Calculations with PBE in VASP provide the surface energy, work function and mean nearest-neighbour distance of the 9 films with (010) faces that contain palladium shown in the table below.

```json
[
  {"crystal": "NiPdSi2(010)", "crystal structure": "P2_1/m", "film": "3.4 Å", "surface energy (J/m²)": 1.43, "work function (eV)": 4.57, "mean nearest-neighbour distance (Å)": 2.229},
  {"crystal": "CoPdSi2(010)", "crystal structure": "P2_1/m", "film": "8.2 Å", "surface energy (J/m²)": 1.76, "work function (eV)": 4.60, "mean nearest-neighbour distance (Å)": 2.273},
  {"crystal": "Ni3PdSiGe(010)", "crystal structure": "P2_1/m", "film": "5.6 Å", "surface energy (J/m²)": 1.64, "work function (eV)": 4.73, "mean nearest-neighbour distance (Å)": 2.366},
  {"crystal": "NiPdGe2(010)", "crystal structure": "P2_1/m", "film": "3.6 Å", "surface energy (J/m²)": 0.97, "work function (eV)": 4.60, "mean nearest-neighbour distance (Å)": 2.379},
  {"crystal": "CoNi3Pd2(010)", "crystal structure": "Amm2", "film": "3.7 Å", "surface energy (J/m²)": 1.83, "work function (eV)": 4.90, "mean nearest-neighbour distance (Å)": 2.389},
  {"crystal": "NiPdGe(010)", "crystal structure": "Amm2", "film": "22.2 Å", "surface energy (J/m²)": 1.50, "work function (eV)": 4.63, "mean nearest-neighbour distance (Å)": 2.411},
  {"crystal": "Fe3Pd(010)", "crystal structure": "Cmmm", "film": "4.2 Å", "surface energy (J/m²)": 1.78, "work function (eV)": 4.75, "mean nearest-neighbour distance (Å)": 2.468},
  {"crystal": "PdGe(010)", "crystal structure": "Pnma", "film": "5.3 Å", "surface energy (J/m²)": 1.00, "work function (eV)": 4.48, "mean nearest-neighbour distance (Å)": 2.494},
  {"crystal": "GaPd2(010)", "crystal structure": "Pnma", "film": "4.1 Å", "surface energy (J/m²)": 1.34, "work function (eV)": 4.69, "mean nearest-neighbour distance (Å)": 2.552}
]
```

Crystals with a larger work function tend, on the whole, to have a higher surface energy as well. One departure concerns GaPd2(010) and CoPdSi2(010). With a work function of 4.69 eV, GaPd2(010) exceeds CoPdSi2(010) (4.60 eV), while its surface energy, at 1.34 J/m², is lower than that of CoPdSi2(010), at 1.76 J/m².

Of the crystals in the table, 4 contain germanium. Their mean surface energy is 1.28 J/m², while that of the remaining crystals is 1.63 J/m². The surface energy ranges from 0.97 J/m² for NiPdGe2(010) to 1.83 J/m² for CoNi3Pd2(010).